For 7 crystals of three elements, the densities of states near the Fermi level were calculated with PBE using GPAW 26.7.0, and the results are collected in the table below. The crystal structures were relaxed beforehand with PBEsol, a different method from the one used for the values here. The mean atomic mass listed here requires no calculation beyond averaging the atomic masses in the formula.

```
crystal   structure  DOS within 0.2 eV of the Fermi level (states/eV per atom)  mean atomic mass (u)
ZrHfIn6        I4mm                                                      0.278                119.83
Ta2MoN3       P-6m2                                                      0.391                 83.31
In3Au2Sn        R3m                                                      0.357                142.85
VWO5           I4mm                                                      0.307                 44.97
WMoS6          P4mm                                                      0.268                 59.02
ZrTaSi2      P2_1/m                                                      0.459                 82.09
TiPtSi2      Pmn2_1                                                      0.427                 74.78
```

In this table the density of states near the Fermi level and the mean atomic mass vary without any obvious connection to one another. The density of states near the Fermi level ranges from 0.268 states/eV per atom for WMoS6 up to 0.459 states/eV per atom for ZrTaSi2.